Table of change in volume per atom, maximum gap near the Fermi level, maximum atomic spin moment and distance to the site's neighbours for point defects in crystals that contain calcium

This entry lists 7 point defects in crystals that contain calcium together with their change in volume per atom, maximum gap near the Fermi level, maximum atomic spin moment and distance to the site's neighbours, which I obtained from r2SCAN calculations in the unnamed plane-wave code.

| crystal | crystal structure | defect | change in volume (%) | max. gap near the Fermi level (eV) | max. spin moment of an atom (μB) | mean distance to neighbours (Å) |
|---|---|---|---|---|---|---|
| CaV2O5 | Pmmn | 12.5% Nb | 1.7 | 1.54 | 0.9 | 1.78 |
| CaWO4 | I4_1/a | 25% Bi | 1.1 | 3.70 | 0.3 | 2.45 |
| CaO2 | C2/c | 12.5% Y | 0.4 | 1.48 | 0.2 | 2.36 |
| Ca2NiN2 | I4/mmm | As-doped, cell of 30 atoms | 5.4 | 0.53 | 1.1 | 2.14 |
| CaF2 | fluorite | 25% K | 7.7 | 7.61 | 0.1 | 2.55 |
| SrCaSb | I4/mmm | Pb-doped, cell of 30 atoms | 0.2 | 0.21 | 0.0 | 3.41 |
| Ca2SnO4 | Pbam | Au-doped, cell of 28 atoms | 0.2 | 0.64 | 0.3 | 2.16 |

In this set the distance to the site's neighbours is smallest for CaV2O5 with 12.5% Nb (1.78 Å) and largest for Pb-doped SrCaSb (3.41 Å). Where the maximum atomic spin moment is larger, the distance to the site's neighbours tends to be smaller, with some exceptions.

Compare CaWO4 with 25% Bi with CaO2 with 12.5% Y: the first has the larger maximum atomic spin moment (0.3 μB against 0.2 μB) and still the larger distance to the site's neighbours (2.45 Å against 2.36 Å). The 4 crystals that contain oxygen have a mean distance to the site's neighbours of 2.19 Å, the others one of 2.70 Å.